Listed here are maximum gap near the Fermi level, change in volume per atom and maximum atomic spin moment for 11 point defects in crystals that contain oxygen. The values were obtained from calculations with PBEsol in Quantum ESPRESSO.

| crystal | crystal structure | defect | max. gap near the Fermi level (eV) | change in volume (%) | max. spin moment of an atom (μB) |
|---|---|---|---|---|---|
| LaYO3 | P-3m1 | 5.56% N | 3.24 | 0.6 | 0.53 |
| SiO2 | P3_221 | 16.7% Ga | 5.05 | 3.4 | 0.16 |
| CdSeO3 | Pnma | 8.33% N | 2.24 | 0.8 | 0.44 |
| YAlO3 | R32 | 8.33% N | 2.84 | 1.1 | 0.53 |
| HfTi2GeO8 | P3 | 12.5% N | 2.63 | 3.2 | 0.54 |
| SiGeO4 | Pmn2_1 | 6.25% N | 1.62 | 0.8 | 0.57 |
| GeO2 | I4_1/amd | N-doped, cell of 30 atoms | 1.10 | 0.7 | 0.61 |
| MgSiO3 | C2/m | 25% Al | 4.49 | 0.7 | 0.40 |
| LaVO4 | I4_1/amd | 4.17% N | 1.92 | 0.5 | 0.50 |
| Ba3Hf2SnO9 | P4/mmm | 11.1% N | 2.01 | 1.3 | 0.62 |
| Mg4ZnO5 | C2/m | 25% Li | 3.90 | -1.8 | 0.29 |

No consistent tendency links the maximum atomic spin moment to the change in volume per atom among the listed crystals. At the top of the range in change in volume per atom stands SiO2 with 16.7% Ga with 3.4 %. At the bottom stands Mg4ZnO5 with 25% Li with -1.8 %.